We look at 6 crystals that contain phosphorus in this table. The formation energy and maximum atomic spin moment were calculated with PBEsol, using GPAW 26.7.0. The column for mean atomic mass needs no calculation. The formula gives it directly.

| crystal | structure | formation energy (eV/atom) | max. spin moment of an atom (μB) | mean atomic mass (u) |
|---|---|---|---|---|
| Fe4AsP | P4mm | −0.2921 | 1.87 | 54.88 |
| MoP | zinc blende | 0.2764 | 0.72 | 63.46 |
| Mn2PI | P3m1 | 0.2211 | 3.81 | 66.94 |
| Li4Mn4As3P | P4mm | −0.4883 | 2.75 | 41.94 |
| Mn2AsP | Pmn2_1 | −0.4957 | 1.56 | 53.94 |
| TaVP2 | P4/mmm | −0.4998 | 0.87 | 73.46 |

In this table, the formation energy and the maximum atomic spin moment show no clear relation. The mean formation energy is −0.4254 eV/atom for the 3 crystals that contain arsenic. It is −0.0008 eV/atom for all the others.